Comparing band gaps across crystals of space group R3m

The band gaps shown below were not measured but calculated, with G0W0@r2SCAN in VASP 6.6.1, for 10 crystals of space group R3m. The structures used here were not relaxed with the same method but had been relaxed beforehand with HSE06+D3. One column needs no calculation at all: the mean atomic mass comes straight from the formula of each crystal.

| crystal | mean atomic mass (u) | band gap (eV) |
|---|---|---|
| GaSe | 74.3 | 2.265 |
| In8SeS7 | 76.4 | 1.832 |
| InSe | 96.9 | 1.417 |
| CuCN | 29.9 | 4.530 |
| AgCN | 44.6 | 5.797 |
| Mo4Se7S | 80.7 | 1.300 |
| In8Se7S | 94.0 | 1.407 |
| Bi2Te3 | 160.2 | 0.706 |
| CSO | 20.0 | 8.882 |
| AuCN | 74.3 | 5.572 |

Reading down the column, we find that the band gap is largest for CSO, at 8.882 eV, and smallest for Bi2Te3, at 0.706 eV. As a rule of thumb for this table, a larger band gap mostly comes with a lower mean atomic mass, even if not every pair of crystals follows it. We should not expect the rule to hold for every pair. For InSe and Mo4Se7S, the band gap values are 1.417 eV and 1.300 eV, so InSe has the larger one, but the mean atomic mass values are 96.9 u and 80.7 u, and the mean atomic mass of InSe is higher. Among the crystals listed, 4 contain carbon. Their band gap averages 6.195 eV, compared with 1.488 eV for the others. If we follow one element down its group, as in CuCN 4.530 eV, AgCN 5.797 eV, AuCN 5.572 eV, the band gap goes up at some steps and down at others.